### Worked example: Fermi velocity and density of states near the Fermi level of crystals that contain zinc

For 18 crystals that contain zinc, the Fermi velocity and density of states near the Fermi level are given in the following table. The values were obtained from calculations with r2SCAN in GPAW 26.7.0. Before these calculations, the crystal structures had been relaxed with PBEsol. The mean atomic mass in the table is not a result of the calculations. It follows directly from the formula.

\begin{tabular}{lrrr}
\hline
crystal & mean Fermi velocity (×10⁵ m/s) & mean atomic mass (u) & DOS within 0.2 eV of the Fermi level (states/eV per atom) \\
\hline
Zr2Zn (I4/mmm) & 3.5 & 82.61 & 0.951 \\
LaZn (CsCl type) & 4.4 & 102.14 & 0.951 \\
ZnCrFeCo (F-43m) & 1.9 & 58.04 & 0.688 \\
Sc2ZnSi (P4/mmm) & 3.2 & 45.84 & 0.609 \\
Sc2ZnPb (P4/mmm) & 3.4 & 90.62 & 0.576 \\
Sc2ZnSn (P4/mmm) & 3.4 & 68.50 & 0.509 \\
TiZn2Ni (Heusler) & 3.0 & 59.33 & 0.471 \\
VZn3 (Cu3Au type) & 3.9 & 61.77 & 0.456 \\
MnZnTe2 (R-3m) & 5.4 & 93.88 & 0.434 \\
ZnCrTe2 (R-3m) & 4.6 & 93.14 & 0.392 \\
Zn2HgPb (F-43m) & 11.5 & 134.64 & 0.388 \\
Zn2HgSn (F-43m) & 11.8 & 112.52 & 0.362 \\
ZnNiSb (half-Heusler) & 9.0 & 81.94 & 0.353 \\
ZnAl (WC type) & 15.3 & 46.18 & 0.336 \\
LiZn (Fd-3m) & 10.8 & 36.16 & 0.288 \\
ZnTe (NiAs type) & 5.5 & 96.49 & 0.230 \\
ZnPd (P4/mmm) & 12.1 & 85.90 & 0.201 \\
Zn2CdAg (Heusler) & 16.8 & 87.76 & 0.165 \\
\hline
\end{tabular}

In general, the density of states near the Fermi level tends to be lower where the Fermi velocity is higher. This is a tendency, not a strict rule. The trend does not hold everywhere. Compared with TiZn2Ni, LaZn has a higher Fermi velocity (4.4 ×10⁵ m/s against 3.0 ×10⁵ m/s), but its density of states near the Fermi level is higher (0.951 states/eV per atom against 0.471 states/eV per atom). The table can be split into the 3 crystals that contain scandium and the rest. The mean Fermi velocity is 3.3 ×10⁵ m/s for the first group and 8.0 ×10⁵ m/s for the second.